# Single layers and their electron affinity, ionisation energy, mean nearest-neighbour distance and in-plane Young's modulus

This table gives electron affinity, ionisation energy, mean nearest-neighbour distance and in-plane Young's modulus for 10 single layers. The values are not measured. They were calculated with PBE, using the unnamed plane-wave code.

| crystal | electron affinity (eV) | ionisation energy (eV) | mean nearest-neighbour distance (Å) | in-plane Young's modulus (N/m) |
|---|---|---|---|---|
| MnPO3 | 5.3 | 6.686 | 1.7053 | 65.8 |
| Zr3SnS8 | 6.5 | 6.581 | 2.5819 | 59.6 |
| Hf3SnS8 | 6.4 | 6.549 | 2.5669 | 64.8 |
| ZrSn3SeS7 | 5.9 | 6.516 | 2.5678 | 55.5 |
| SnSeS | 5.3 | 6.209 | 2.6504 | 59.6 |
| Hf2SeS3 | 5.2 | 6.110 | 2.5780 | 74.5 |
| MoS2 | 4.3 | 5.941 | 2.4130 | 123.8 |
| Mo3Se2S4 | 4.1 | 5.686 | 2.4404 | 116.4 |
| WMoSe4 | 3.7 | 5.211 | 2.5432 | 109.3 |
| Y2Se2O | 4.6 | 4.673 | 2.5166 | 186.6 |

Of all crystals in the table, SnSeS has the largest mean nearest-neighbour distance and MnPO3 the smallest. Crystals with a higher in-plane Young's modulus mostly have a smaller mean nearest-neighbour distance. This is a tendency, not a strict rule. The tendency does not hold for Y2Se2O and MnPO3. For Y2Se2O, the in-plane Young's modulus is 186.6 N/m and the mean nearest-neighbour distance is 2.5166 Å. For MnPO3, they are 65.8 N/m and 1.7053 Å. So Y2Se2O has the higher in-plane Young's modulus but the larger mean nearest-neighbour distance. Although MnPO3 and Hf3SnS8 are almost equal in in-plane Young's modulus (65.8 N/m, 64.8 N/m), they differ clearly in mean nearest-neighbour distance (1.7053 Å, 2.5669 Å).